Below are the band gap and mean nearest-neighbour distance of 11 crystals of space group C2. None of these numbers comes from experiment. They were all calculated in the unnamed plane-wave code at the r2SCAN+SOC level.

```json
[
  {"crystal": "TiSiO4", "band gap (eV)": 4.12, "mean nearest-neighbour distance (Å)": 1.693},
  {"crystal": "ZnCu2SiSe2S2", "band gap (eV)": 1.22, "mean nearest-neighbour distance (Å)": 2.248},
  {"crystal": "Li2ZnSiSe2S2", "band gap (eV)": 2.69, "mean nearest-neighbour distance (Å)": 2.271},
  {"crystal": "ZnAu2SiSe2S2", "band gap (eV)": 0.91, "mean nearest-neighbour distance (Å)": 2.289},
  {"crystal": "ZnAg2SiSe2S2", "band gap (eV)": 1.23, "mean nearest-neighbour distance (Å)": 2.304},
  {"crystal": "Cd2SiGeAs2P2", "band gap (eV)": 1.16, "mean nearest-neighbour distance (Å)": 2.378},
  {"crystal": "MgZnSi2Sb2As2", "band gap (eV)": 0.64, "mean nearest-neighbour distance (Å)": 2.480},
  {"crystal": "Ga3In2As5", "band gap (eV)": 0.44, "mean nearest-neighbour distance (Å)": 2.493},
  {"crystal": "Cu3Au2Sn", "band gap (eV)": 0.00, "mean nearest-neighbour distance (Å)": 2.654},
  {"crystal": "ZnHg2Te3", "band gap (eV)": 0.78, "mean nearest-neighbour distance (Å)": 2.680},
  {"crystal": "Ga3In2Sb5", "band gap (eV)": 0.00, "mean nearest-neighbour distance (Å)": 2.695}
]
```

Which crystal has the largest mean nearest-neighbour distance? It is Ga3In2Sb5, at 2.695 Å. The smallest belongs to TiSiO4, at 1.693 Å. The band gap and the mean nearest-neighbour distance tend to move in opposite directions in this table. A crystal with a larger band gap will most often have a smaller mean nearest-neighbour distance. A few may break the pattern. The trend does not hold for every pair. Compare ZnHg2Te3 with Ga3In2As5. The band gap of ZnHg2Te3 is 0.78 eV, that of Ga3In2As5 is 0.44 eV. But the mean nearest-neighbour distance of ZnHg2Te3 is larger, at 2.680 Å against 2.493 Å.